# Calculated effective hole mass and band gap of crystals of space group I-4m2

The table lists the effective hole mass and band gap of 6 crystals of space group I-4m2, calculated with HSE06 in VASP 6.6.1. Geometries were taken from a prior relaxation with r2SCAN. Unlike the other columns, the mean atomic mass does not come from the calculations but from the formula.

```
crystal     hole mass (mₑ)  mean atomic mass (u)  band gap (eV)
Mg3Hg2Te5             0.33                111.21          1.404
Mg3Hg2Se5             0.43                 86.90          1.435
GaIn2As2P             0.13                 80.03          0.867
Mg3Hg2S5              0.62                 63.44          1.966
Al2CuAsSe2            0.39                 58.40          1.839
Al2CuPSe2             0.47                 51.07          2.079
```

Across the table, effective hole mass and band gap largely rise together. Mg3Hg2Se5 and Al2CuAsSe2 do not follow this: Mg3Hg2Se5 has the larger effective hole mass (0.43 mₑ against 0.39 mₑ), but its band gap is smaller (1.435 eV against 1.839 eV).

Replacing one element by the next one down its group lowers the effective hole mass each time: Mg3Hg2S5 0.62 mₑ, Mg3Hg2Se5 0.43 mₑ, Mg3Hg2Te5 0.33 mₑ. The effective hole mass ranges from 0.13 mₑ for GaIn2As2P to 0.62 mₑ for Mg3Hg2S5. Not all of these crystals are necessarily accessible in practice. Some have so far only been computed.